We calculated the formation energy and volume per atom of 16 crystals that contain antimony with vdW-DF-C09, using SIESTA, and collected the results in the table below.

```json
[
  {"crystal": "LiSbS2 (P4/mmm)", "formation energy (eV/atom)": -0.84, "volume per atom (Å³)": 20.127},
  {"crystal": "AgSbCl4 (P-1)", "formation energy (eV/atom)": -0.76, "volume per atom (Å³)": 23.779},
  {"crystal": "InSbTeSe2 (R3m)", "formation energy (eV/atom)": -0.32, "volume per atom (Å³)": 28.078},
  {"crystal": "Sb4Te5Se (Cm)", "formation energy (eV/atom)": -0.11, "volume per atom (Å³)": 31.370},
  {"crystal": "GaInSbAs (Cm)", "formation energy (eV/atom)": -0.13, "volume per atom (Å³)": 28.998},
  {"crystal": "Sb2Te2Se (R3m)", "formation energy (eV/atom)": -0.18, "volume per atom (Å³)": 30.634},
  {"crystal": "GaB3SbN3 (Pmm2)", "formation energy (eV/atom)": -0.26, "volume per atom (Å³)": 17.652},
  {"crystal": "GeBiSbS4 (I-4m2)", "formation energy (eV/atom)": -0.35, "volume per atom (Å³)": 23.920},
  {"crystal": "AlGaIn2Sb3As (Cm)", "formation energy (eV/atom)": -0.09, "volume per atom (Å³)": 30.733},
  {"crystal": "GaSb3Te2SeS3 (Cm)", "formation energy (eV/atom)": -0.37, "volume per atom (Å³)": 25.714},
  {"crystal": "Li2BiSbS4 (Pmma)", "formation energy (eV/atom)": -0.86, "volume per atom (Å³)": 20.953},
  {"crystal": "BiSbTe3 (C2/m)", "formation energy (eV/atom)": -0.18, "volume per atom (Å³)": 33.381},
  {"crystal": "InSb3Te5Se (Pm)", "formation energy (eV/atom)": -0.20, "volume per atom (Å³)": 31.122},
  {"crystal": "Sb10Te3 (R-3m)", "formation energy (eV/atom)": -0.05, "volume per atom (Å³)": 31.471},
  {"crystal": "GaSb3Te5Se (Pm)", "formation energy (eV/atom)": -0.18, "volume per atom (Å³)": 30.399},
  {"crystal": "CdSb2 (Pna2_1)", "formation energy (eV/atom)": 0.16, "volume per atom (Å³)": 35.058}
]
```

The range of volume per atom runs from 17.652 Å³ for GaB3SbN3 up to 35.058 Å³ for CdSb2. There is a clear tendency here. Where the formation energy is higher, the volume per atom is usually larger too. GaInSbAs and InSb3Te5Se are an exception. GaInSbAs has a higher formation energy than InSb3Te5Se (-0.13 eV/atom and -0.20 eV/atom), but a smaller volume per atom (28.998 Å³ and 31.122 Å³). Averaged over the 4 crystals that contain sulfur, the volume per atom is 22.678 Å³. For the others it is 29.390 Å³.